Table of mean nearest-neighbour distance and band gap, crystals that contain lithium

Below are mean nearest-neighbour distance and band gap of 14 crystals that contain lithium. The values come from PBEsol calculations run in Quantum ESPRESSO. Mean atomic mass is not a calculated result. It follows from the formula.

```
crystal                mean atomic mass (u)  mean nearest-neighbour distance (Å)  band gap (eV)
LiSiBO4 (I-4)                         15.69                                 1.57          6.500
RbLi3I4 (Pm-3m)                       76.74                                 3.23          3.318
Li2NbAsO6 (R3)                        27.77                                 1.90          2.991
Li3AlGa2S3O3 (P1)                     27.62                                 2.01          2.380
K2NaLiTa4O12 (Amm2)                   51.20                                 2.06          2.276
LiTaNbAgO6 (R3)                       48.47                                 1.98          2.076
LiNO2 (Imm2)                          13.24                                 1.50          2.047
LiInAg6S4 (I222)                      74.77                                 2.41          1.069
LiAg3Cl4 (Pm-3m)                      59.04                                 2.70          0.908
LiMgBi (half-Heusler)                 80.08                                 2.93          0.465
Li2Al2SiGe (P-4m2)                    28.09                                 2.56          0.000
LiLaGeP2 (Pmmm)                       56.09                                 2.60          0.000
LiCdHg6 (P4/mmm)                     165.36                                 3.08          0.000
LiPt2Sn (Heusler)                    128.95                                 2.71          0.000
```

A larger mean nearest-neighbour distance generally goes with a higher mean atomic mass, though not in every case. The tendency does not hold for RbLi3I4 and LiPt2Sn. Despite a larger mean nearest-neighbour distance (3.23 Å against 2.71 Å), RbLi3I4 has a lower mean atomic mass, 76.74 u against 128.95 u. Li2Al2SiGe is also an exception: it has the larger mean nearest-neighbour distance (2.56 Å against 2.06 Å for K2NaLiTa4O12), yet its mean atomic mass is lower, at 28.09 u against 51.20 u. The largest mean nearest-neighbour distance in the table belongs to RbLi3I4 (3.23 Å), the smallest to LiNO2 (1.50 Å).